## Computed density and mean nearest-neighbour distance across crystals of space group Cmcm

For 15 crystals of space group Cmcm I computed the density and mean nearest-neighbour distance with PBEsol in GPAW 26.7.0, and the results are collected in the table below. The mean atomic mass does not depend on the calculations at all, as it is fixed by the formula.

| crystal | density (g/cm³) | mean nearest-neighbour distance (Å) | mean atomic mass (u) |
|---|---|---|---|
| Ce | 9.7 | 2.8438 | 140.1 |
| Fe2CoPt | 12.3 | 2.4458 | 91.4 |
| AgAuO2 | 9.6 | 2.1274 | 84.2 |
| SrGa3Pd | 6.7 | 2.6443 | 80.6 |
| Ca2AuN | 6.3 | 2.5000 | 72.8 |
| MnGa6 | 7.3 | 2.5042 | 67.6 |
| ZnCu2 | 8.8 | 2.5301 | 64.2 |
| NaAuO2 | 7.0 | 2.1136 | 63.0 |
| CsCu2F3 | 5.3 | 2.1565 | 52.8 |
| AgNbO3 | 7.0 | 2.0748 | 49.8 |
| V3AsP2 | 5.9 | 2.3871 | 48.3 |
| VInO4 | 4.7 | 1.7782 | 38.3 |
| MnAl6 | 3.4 | 2.4880 | 31.0 |
| NaH2ClO | 1.8 | 1.4921 | 15.3 |
| C | 3.3 | 1.5212 | 12.0 |

The mean nearest-neighbour distance spans from 1.4921 Å for NaH2ClO up to 2.8438 Å for Ce. As a rough rule in this table, the mean atomic mass is higher for crystals whose mean nearest-neighbour distance is larger, although not every pair follows it.

One pair that goes against the trend is MnAl6 and NaAuO2. The mean nearest-neighbour distance is 2.4880 Å for MnAl6 and 2.1136 Å for NaAuO2, while the mean atomic mass is 31.0 u and 63.0 u, so the mean atomic mass of MnAl6 is lower despite its larger mean nearest-neighbour distance. Despite a very similar mean nearest-neighbour distance, 2.4458 Å and 2.4880 Å, the mean atomic mass of Fe2CoPt (91.4 u) is clearly different from that of MnAl6 (31.0 u).